## Results for crystals of space group P3m1: volume per atom, density of states near the Fermi level and density

For 12 crystals of space group P3m1, the table lists volume per atom, density of states near the Fermi level and density. These are calculated values, obtained with SCAN in VASP. Just to be clear, the mean atomic masses are not computed results but are simply derived from the formulae.

```
crystal   volume per atom (Å³)  DOS within 0.2 eV of the Fermi level (states/eV per atom)  mean atomic mass (u)  density (g/cm³)
NbSiC2                   12.26                                                      0.570                  36.3             4.91
TaNbC                    13.81                                                      0.247                  95.3            11.46
GaInBi2                  34.91                                                      0.098                 150.6             7.16
Sn5C                     28.63                                                      0.269                 100.9             5.85
Ta3GeSn2                 22.27                                                      0.683                 142.1            10.60
Ga2Cu3Ag                 13.73                                                      0.282                  73.0             8.83
CuAg2Sn                  17.84                                                      0.339                  99.5             9.26
TaSi4C5                  11.05                                                      0.261                  35.3             5.31
SiGeSn                   25.74                                                      0.023                  73.1             4.72
Si2GeC                   15.25                                                      0.141                  35.2             3.83
Ga2PN                    15.56                                                      0.060                  46.1             4.92
Si7Sn                    21.61                                                      0.074                  39.4             3.03
```

The table suggests that the mean atomic mass tends to be higher in crystals whose density is higher, at least as a rule. TaNbC has a higher density than GaInBi2 (11.46 g/cm³ against 7.16 g/cm³), but its mean atomic mass, 95.3 u, is lower than that of GaInBi2, 150.6 u. The heavier atoms in GaInBi2 are outweighed by the room they take up. The volume per atom is 34.91 Å³, against 13.81 Å³ for TaNbC, which is why GaInBi2 ends up the less dense.